Here we look at 8 hafnium-doped crystals. Their maximum gap near the Fermi level and maximum atomic spin moment were calculated with HSE06, using VASP, and are given in the table. The geometries were relaxed first, using r2SCAN, and then kept fixed for these calculations.

```
crystal    crystal structure                      defect  max. gap near the Fermi level (eV)  max. spin moment of an atom (μB)
LaNbO4                I4_1/a  Hf-doped, cell of 48 atoms                                 5.2                             0.133
Ba3Nb2O8                R-3m  Hf-doped, cell of 26 atoms                                 5.0                             0.230
NaScSe2O6               Pnma  Hf-doped, cell of 40 atoms                                 3.4                             0.284
Y2Si2O7                 C2/m  Hf-doped, cell of 33 atoms                                 5.3                             0.595
NbAlO4                  C2/m  Hf-doped, cell of 36 atoms                                 3.1                             0.692
ZnTe                wurtzite  Hf-doped, cell of 36 atoms                                 1.6                             1.100
ZnS                 wurtzite  Hf-doped, cell of 36 atoms                                 3.1                             1.104
MgO                rock salt  Hf-doped, cell of 54 atoms                                 5.9                             1.196
```

Hf-doped MgO comes out with the largest maximum gap near the Fermi level in the table, 5.9 eV, while Hf-doped ZnTe has the smallest, 1.6 eV. Comparing the maximum gap near the Fermi level with the maximum atomic spin moment does not show a clear pattern for these crystals. The maximum gap near the Fermi level is almost the same for Hf-doped LaNbO4 (5.2 eV) and Hf-doped Y2Si2O7 (5.3 eV), while the maximum atomic spin moment differs clearly: 0.133 μB against 0.595 μB.